### Sheets that contain tin and their calculated work function and mean nearest-neighbour distance

Calculations with VASP 6.6.1 at the PBEsol level yielded the work function and mean nearest-neighbour distance reported below for 10 sheets that contain tin.

| crystal | work function (eV) | mean nearest-neighbour distance (Å) |
|---|---|---|
| Ta2SnSe2S4 | 5.33 | 2.52 |
| TiSnSe3S | 5.78 | 2.51 |
| ZrTiSnSe6 | 5.57 | 2.59 |
| GeSn2Te4Se2 | 5.16 | 2.75 |
| HfSnTe4 | 5.17 | 2.87 |
| HfSn2Te6 | 5.16 | 2.89 |
| Zr2Sn2Se5S3 | 6.06 | 2.60 |
| Hf2Sn2Se7S | 5.86 | 2.62 |
| HfSn3Te8 | 5.08 | 2.90 |
| Ti3SnS8 | 6.00 | 2.43 |

The mean nearest-neighbour distance ranges from 2.43 Å for Ti3SnS8 to 2.90 Å for HfSn3Te8. In general, a larger work function goes along with a smaller mean nearest-neighbour distance in this set. Not all pairs follow the trend. For Zr2Sn2Se5S3, the work function is larger than for TiSnSe3S (6.06 eV against 5.78 eV), while the mean nearest-neighbour distance of Zr2Sn2Se5S3 (2.60 Å) is larger than that of TiSnSe3S (2.51 Å).